This table gathers the density of states near the Fermi level and maximum atomic spin moment of 14 crystals that contain cobalt, all computed at the LDA level with GPAW 26.7.0. All structures entered the calculations already relaxed, the relaxation having been done with PBE.

```
crystal            DOS within 0.2 eV of the Fermi level (states/eV per atom)  max. spin moment of an atom (μB)
FeCo2NiB4 (Pm)                                                           0.3                              0.02
TiCoCuPd (P4mm)                                                          0.5                              0.00
CoRePb2O6 (I4/m)                                                         0.5                              2.40
CoNi2Cu3 (Pmmm)                                                          0.9                              1.66
Co6WMo (P-6m2)                                                           0.9                              0.25
CoCuSe2 (P3m1)                                                           1.0                              0.82
Co2NiCu (P-6m2)                                                          1.0                              1.61
CoPd (P3m1)                                                              1.0                              1.84
CoCu (R-3m)                                                              1.1                              1.55
Co4GeBi (P-6m2)                                                          1.2                              0.51
Co2NiRh (P3m1)                                                           1.3                              1.73
AlCo2Cu (P-6m2)                                                          1.3                              0.76
Co2NiRu3 (P4/mmm)                                                        1.7                              1.24
Co4GePb (P-6m2)                                                          1.7                              1.03
```

Knowing the density of states near the Fermi level of one of these crystals says little about its maximum atomic spin moment. The largest maximum atomic spin moment in the table belongs to CoRePb2O6 (2.40 μB), the smallest to TiCoCuPd (0.00 μB).